**Formation energy, volume per atom and density of states near the Fermi level of crystals of space group P4/mmm that contain bromine from calculation**

We report the formation energy, volume per atom and density of states near the Fermi level of 8 crystals of space group P4/mmm that contain bromine. Each value was calculated with PBE, as implemented in VASP.

| crystal | formation energy (eV/atom) | volume per atom (Å³) | DOS within 0.2 eV of the Fermi level (states/eV per atom) |
|---|---|---|---|
| CsHgIBr2 | -1.003 | 39.47 | 0.16 |
| Rb2CdSnBr6 | -1.276 | 37.65 | 0.01 |
| Sr2AgCBr | -0.408 | 25.75 | 0.31 |
| MgCuBiBr | -0.128 | 24.82 | 0.56 |
| MgCuSbBr | -0.204 | 23.43 | 0.61 |
| MgCuAsBr | -0.272 | 20.13 | 0.61 |
| MgCuPBr | -0.247 | 18.87 | 0.62 |
| VBrO2 | -1.623 | 16.99 | 0.24 |

Crystals with a higher density of states near the Fermi level tend to have a higher formation energy as well. The trend does not hold for MgCuPBr and MgCuBiBr. Although the density of states near the Fermi level of MgCuPBr is higher (0.62 states/eV per atom compared with 0.56 states/eV per atom), its formation energy is lower, at -0.247 eV/atom against -0.128 eV/atom.

Calculations with PBE usually yield volumes slightly above measured values, and densities slightly below them.